Each row gives the calculated effective electron mass, effective hole mass, band gap and ionisation energy for one of 6 single layers. The calculations used PBEsol, run in Quantum ESPRESSO.

<table>
<tr><th>crystal</th><th>electron mass (mₑ)</th><th>hole mass (mₑ)</th><th>band gap (eV)</th><th>ionisation energy (eV)</th></tr>
<tr><td>ZnI2</td><td>0.363</td><td>0.426</td><td>1.960</td><td>6.0</td></tr>
<tr><td>HgSbS3</td><td>0.347</td><td>0.444</td><td>1.228</td><td>6.2</td></tr>
<tr><td>HgSbSeS2</td><td>0.299</td><td>0.472</td><td>1.011</td><td>5.8</td></tr>
<tr><td>PbI2</td><td>0.251</td><td>1.109</td><td>2.472</td><td>6.3</td></tr>
<tr><td>AlN</td><td>0.498</td><td>1.465</td><td>2.973</td><td>5.4</td></tr>
<tr><td>HgBiSe2S</td><td>0.384</td><td>1.928</td><td>0.687</td><td>5.2</td></tr>
</table>

The ionisation energy and the effective electron mass broadly move in opposite directions across the table. The trend does not hold for ZnI2 against HgSbSeS2. Although ZnI2 has a higher ionisation energy, 6.0 eV compared with 5.8 eV, its effective electron mass of 0.363 mₑ is larger than the 0.299 mₑ of HgSbSeS2. At the two ends of the range in ionisation energy stand PbI2, with 6.3 eV, and HgBiSe2S, with 5.2 eV.